Progress table: defect formation energy and density of states near the Fermi level of point defects in crystals that contain niobium

In this round I calculated defect formation energy and density of states near the Fermi level for 8 point defects in crystals that contain niobium using GPAW with PBE+D3(BJ), and I list the values here.

| crystal | crystal structure | defect | defect formation energy (eV) | DOS within 0.4 eV of the Fermi level (states/eV per atom) |
|---|---|---|---|---|
| NbMo3S8 | P-6m2 | Mo vacancy (site 1 of 2), cell of 35 atoms | 6.90 | 0.4 |
| NbWS4 | R3m | W vacancy, cell of 23 atoms | 6.27 | 0.7 |
| NbW3S8 | Pmm2 | W vacancy (site 2 of 3), cell of 23 atoms | 5.47 | 0.2 |
| Nb3SnS8 | Imm2 | S vacancy (site 3 of 4), cell of 23 atoms | 2.66 | 0.4 |
| NbPtSe3S | P3m1 | S interstitial, cell of 25 atoms | 0.98 | 0.3 |
| Nb2TeSe3 | P3m1 | Te-on-Se antisite (site 1 of 3), +1% biaxial strain in the (0001) plane, cell of 24 atoms | 0.48 | 0.7 |
| TaNbPdS6 | Cm | Pd interstitial, cell of 28 atoms | -0.03 | 0.2 |
| NbWSe2S2 | P-6m2 | Nb-on-W antisite, cell of 24 atoms | -1.06 | 0.5 |

As far as these results go, there is no clear link between density of states near the Fermi level and defect formation energy.